### Results for crystals of two elements: band gaps

The band gaps reported here for 9 crystals of two elements are calculated values. They were obtained with VASP 6.6.1, using PBE0. The column for the mean atomic mass contains no calculated results, since this quantity is determined by the formula.

\begin{tabular}{lrr}
\hline
crystal & mean atomic mass (u) & band gap (eV) \\
\hline
CaSe (rock salt) & 60 & 3.7 \\
PbTe (zinc blende) & 167 & 1.6 \\
KBr (R3m) & 60 & 6.2 \\
ScAl3 (Cu3Au type) & 31 & 0.0 \\
AgI (zinc blende) & 117 & 3.2 \\
AgI (wurtzite) & 117 & 3.2 \\
TiAl (WC type) & 37 & 0.0 \\
MgF2 (rutile) & 21 & 10.2 \\
KI (NiAs type) & 83 & 5.5 \\
\hline
\end{tabular}

When the crystals are compared by mean atomic mass, no consistent trend in the band gap is observed.